Lattice parameter a, bulk modulus and elastic constant C33 of crystals of space group P-4m2 that contain tellurium

For 12 crystals of space group P-4m2 that contain tellurium, the table gives the lattice parameter a, bulk modulus and elastic constant C33 as calculated with MACE-MPA-0. The calculations were run in MACE.

```
crystal,a (Å),bulk modulus (GPa),C33 (GPa)
Cs2K3CuTeO2,5.8252,20,42.4
Cs2K3AgTeO2,5.8110,21,46.0
Cs2K3NaTeO2,5.7400,17,31.2
TlCuTe2,4.5316,37,48.6
MgFeTe2,4.4667,42,51.8
Mn2TeSe,4.3665,42,57.9
Zr2InBiTe2,4.1527,84,161.4
Al3CuP2Te2,4.0618,67,93.7
Ga3CuP2Te2,4.0477,61,90.7
Zr2GaBiTe2,4.0249,80,144.6
Zr2AlBiTe2,4.0099,79,139.4
Zn3CdTe2O2,3.9505,68,88.1
```

The lowest elastic constant C33 belongs to Cs2K3NaTeO2, at 31.2 GPa. The highest belongs to Zr2InBiTe2, at 161.4 GPa. As a rule, a higher bulk modulus goes with a higher elastic constant C33 in this table, with some exceptions. Zn3CdTe2O2 and Al3CuP2Te2 go against this. The bulk modulus of Zn3CdTe2O2 is higher (68 GPa against 67 GPa), but its elastic constant C33 is lower than that of Al3CuP2Te2 (88.1 GPa against 93.7 GPa).